### Calculated band gap and mean nearest-neighbour distance of crystals of space group R-3m

This table summarises the band gap and mean nearest-neighbour distance of 11 crystals of space group R-3m. The values are not measured but were calculated with WC in SIESTA.

| crystal | band gap (eV) | mean nearest-neighbour distance (Å) |
|---|---|---|
| Cu6Pt | 0.0 | 2.516 |
| KPb3 | 0.0 | 3.391 |
| AlCu4 | 0.0 | 2.528 |
| InAgO2 | 0.2 | 2.106 |
| KBiO2 | 0.9 | 2.524 |
| Ca2Pt3O8 | 0.9 | 2.070 |
| CuCrO2 | 1.0 | 1.877 |
| RbLaS2 | 2.4 | 3.013 |
| K2LiLuCl6 | 5.0 | 2.721 |
| Rb2LiLuCl6 | 5.1 | 2.740 |
| Cs2LiLuCl6 | 5.1 | 2.769 |

At the extremes of the table are KPb3, whose mean nearest-neighbour distance of 3.391 Å is the largest mean nearest-neighbour distance listed, and CuCrO2, whose mean nearest-neighbour distance of 1.877 Å is the smallest mean nearest-neighbour distance. In these data, knowledge of the band gap gives little indication of the mean nearest-neighbour distance. A regular increase in the mean nearest-neighbour distance is seen when a single element is replaced by heavier members of its group: K2LiLuCl6 2.721 Å, Rb2LiLuCl6 2.740 Å, Cs2LiLuCl6 2.769 Å.